### Calculated change in volume per atom, maximum atomic spin moment and gap between filled and empty levels of phosphorus-doped crystals

Below are 10 phosphorus-doped crystals with their change in volume per atom, maximum atomic spin moment and gap between filled and empty levels, as calculated in the unnamed code with r2SCAN+rVV10.

| crystal | crystal structure | defect | change in volume (%) | max. spin moment of an atom (μB) | gap between filled and empty levels (eV) |
|---|---|---|---|---|---|
| C | R-3m | P-doped, cell of 64 atoms | 4.25 | 0.068 | 0.000 |
| YVO4 | I4_1/a | P-doped, cell of 24 atoms | 5.64 | 0.367 | 0.738 |
| TiZnO3 | R3c | P-doped, cell of 40 atoms | 4.12 | 0.379 | 1.044 |
| CaTiO3 | Pnma | P-doped, cell of 40 atoms | 4.73 | 0.425 | 0.664 |
| Ga4GeO8 | C2/m | P-doped, cell of 39 atoms | 2.09 | 0.437 | 1.194 |
| ZnTe | wurtzite | P-doped, cell of 36 atoms | 1.08 | 0.464 | 0.719 |
| Ba2In2O5 | Ima2 | P-doped, cell of 36 atoms | 3.73 | 0.468 | 0.771 |
| Y2O3 | P-3m1 | P-doped, cell of 45 atoms | 3.07 | 0.556 | 0.597 |
| Ni2SiO4 | spinel | P-doped, cell of 56 atoms | 0.24 | 1.675 | 0.000 |
| GeNi2O4 | spinel | P-doped, cell of 56 atoms | 2.18 | 1.680 | 0.000 |

There is a rough trend that the maximum atomic spin moment is smaller where the change in volume per atom is larger. The trend breaks for P-doped Ba2In2O5 and P-doped Ga4GeO8. P-doped Ba2In2O5 has a change in volume per atom of 3.73 % and P-doped Ga4GeO8 one of 2.09 %, yet the maximum atomic spin moment is 0.468 μB for P-doped Ba2In2O5 and 0.437 μB for P-doped Ga4GeO8, so larger for P-doped Ba2In2O5. Likewise, P-doped Y2O3 has the larger change in volume per atom when set against P-doped ZnTe (3.07 % and 1.08 %), yet its maximum atomic spin moment is larger, with 0.556 μB for P-doped Y2O3 and 0.464 μB for P-doped ZnTe. Of all crystals in the table, P-doped GeNi2O4 has the largest maximum atomic spin moment (1.680 μB) and P-doped C the smallest maximum atomic spin moment (0.068 μB).